## Results for crystals of four elements: Young's modulus, elastic constant C13, Debye temperature and elastic constant C44

The table lists the Young's modulus, elastic constant C13, Debye temperature and elastic constant C44 of 9 crystals of four elements, calculated with PBEsol in VASP.

```json
[
  {"crystal": "MnFeNiPt", "structure": "P4mm", "Young's modulus (GPa)": 238.1, "C13 (GPa)": 164.3, "elastic Debye temperature (K)": 394.53, "C44 (GPa)": 117.6},
  {"crystal": "YSc2AlN4", "structure": "P4/mmm", "Young's modulus (GPa)": 346.6, "C13 (GPa)": 110.0, "elastic Debye temperature (K)": 804.86, "C44 (GPa)": 149.7},
  {"crystal": "Mg2Ga3InO8", "structure": "R-3m", "Young's modulus (GPa)": 189.2, "C13 (GPa)": 98.3, "elastic Debye temperature (K)": 548.24, "C44 (GPa)": 63.2},
  {"crystal": "Al5CuWMo", "structure": "P4/mmm", "Young's modulus (GPa)": 266.8, "C13 (GPa)": 74.2, "elastic Debye temperature (K)": 539.06, "C44 (GPa)": 111.6},
  {"crystal": "TaAl5CuMo", "structure": "P4/mmm", "Young's modulus (GPa)": 233.3, "C13 (GPa)": 73.5, "elastic Debye temperature (K)": 506.54, "C44 (GPa)": 105.0},
  {"crystal": "ZrHf3Al2C2", "structure": "P3m1", "Young's modulus (GPa)": 257.9, "C13 (GPa)": 71.1, "elastic Debye temperature (K)": 449.71, "C44 (GPa)": 105.1},
  {"crystal": "GaCdAsSe", "structure": "R3m", "Young's modulus (GPa)": 69.8, "C13 (GPa)": 37.0, "elastic Debye temperature (K)": 249.64, "C44 (GPa)": 23.2},
  {"crystal": "AlGa3SbP3", "structure": "P3m1", "Young's modulus (GPa)": 92.6, "C13 (GPa)": 33.7, "elastic Debye temperature (K)": 345.42, "C44 (GPa)": 32.2},
  {"crystal": "Cs2TiAg2Te4", "structure": "P4_2/mcm", "Young's modulus (GPa)": 29.9, "C13 (GPa)": 15.7, "elastic Debye temperature (K)": 147.48, "C44 (GPa)": 12.4}
]
```

Crystals with a higher elastic constant C44 mostly had a higher Young's modulus as well. MnFeNiPt and Al5CuWMo went against this. MnFeNiPt had the higher elastic constant C44, 117.6 GPa against 111.6 GPa, but its Young's modulus, 238.1 GPa, was lower than the 266.8 GPa of Al5CuWMo. The elastic constant C44 ranged from 12.4 GPa for Cs2TiAg2Te4 to 149.7 GPa for YSc2AlN4. Averaged over the 3 crystals that contain gallium, the elastic constant C44 was 39.5 GPa, compared with 100.2 GPa for the others.

These calculations did not show whether all of these crystals can be made, and some exist only on paper.